Here we look at 16 films with (001) faces that contain germanium. For each one, the surface energy and mean nearest-neighbour distance were computed with PET-OMat-S, using UPET, and the results are collected in the table.

```
crystal          crystal structure    film  surface energy (J/m²)  mean nearest-neighbour distance (Å)
CrAl2FeGe2(001)              P-4m2  23.0 Å                   1.17                                 2.54
Ta3Si2Ge4(001)                  C2  13.4 Å                   1.73                                 2.63
Co2SiGe(001)                  P2_1   9.1 Å                   1.73                                 2.29
NiPdSiGe(001)               P2_1/m  18.0 Å                   1.07                                 2.37
GeO2(001)                 I4_1/amd   6.8 Å                   1.68                                 1.91
WSiGe(001)                    Cmcm  11.5 Å                   1.65                                 2.59
TiGe2O6(001)                  C2/c   5.2 Å                   1.05                                 1.80
LiGe(001)                 I4_1/amd   5.7 Å                   0.42                                 2.76
PdGe(001)                     Pnma   9.3 Å                   0.99                                 2.52
TaSiGe(001)                     C2  20.0 Å                   1.67                                 2.61
Ta3Si5Ge(001)                   C2  13.3 Å                   2.01                                 2.58
NiRuSiGe(001)                 P2_1   4.7 Å                   1.49                                 2.32
SiGeO4(001)                P-42_1m   5.6 Å                   0.75                                 1.70
WGe2(001)                   I4/mmm  12.4 Å                   1.30                                 2.69
HfGe2(001)                    Cmcm   7.5 Å                   1.16                                 2.65
TiSiGe(001)                   C2/c   8.7 Å                   1.47                                 2.55
```

Scanning the surface energy column, you will find the largest value for Ta3Si5Ge(001), at 2.01 J/m², and the smallest for LiGe(001), at 0.42 J/m². Plotting surface energy against mean nearest-neighbour distance for these crystals would give no clear trend. Averaged over the 3 crystals that contain tantalum, the surface energy is 1.80 J/m², compared with 1.23 J/m² for the remaining crystals.